Point defects in crystals that contain vanadium, with calculated substitution energy, change in volume per atom and density of states near the Fermi level

The table listed the substitution energy, change in volume per atom and density of states near the Fermi level of 9 point defects in crystals that contain vanadium, calculated with PBEsol in the unnamed code.

| crystal | crystal structure | defect | substitution energy (eV) | change in volume (%) | DOS within 0.4 eV of the Fermi level (states/eV per atom) |
|---|---|---|---|---|---|
| TiV3O8 | Cmmm | Cl-doped, cell of 24 atoms | 2.4 | 4.61 | 0.430 |
| TiVRuC | P-3m1 | Se-doped, cell of 32 atoms | 2.9 | 3.65 | 0.712 |
| Ti3VAl2C2 | P3m1 | Hf-doped, cell of 32 atoms | 0.4 | 1.30 | 0.443 |
| V3Sn | Pm-3n | Ti-doped, cell of 32 atoms | −0.1 | 0.73 | 1.364 |
| V3Ni | Pm-3n | Mo-doped, cell of 32 atoms | 0.3 | 0.70 | 1.331 |
| V3Pt | Pm-3n | Mo-doped, cell of 32 atoms | 0.5 | 0.62 | 1.227 |
| ZrV2 | I4_1/amd | Hf-doped, +2.4% biaxial strain in the (001) plane, cell of 24 atoms | −0.1 | −0.16 | 1.797 |
| Mg2VO4 | spinel | Cr-doped, cell of 28 atoms | 1.7 | −0.30 | 0.358 |
| V3Si | Pm-3n | Fe-doped, cell of 32 atoms | −0.5 | −1.08 | 1.134 |

The crystals with the higher substitution energy generally had the lower density of states near the Fermi level. The tendency did not hold for Se-doped TiVRuC and Cr-doped Mg2VO4. With a higher substitution energy (2.9 eV against 1.7 eV), Se-doped TiVRuC nevertheless had the higher density of states near the Fermi level of the two (0.712 states/eV per atom against 0.358 states/eV per atom).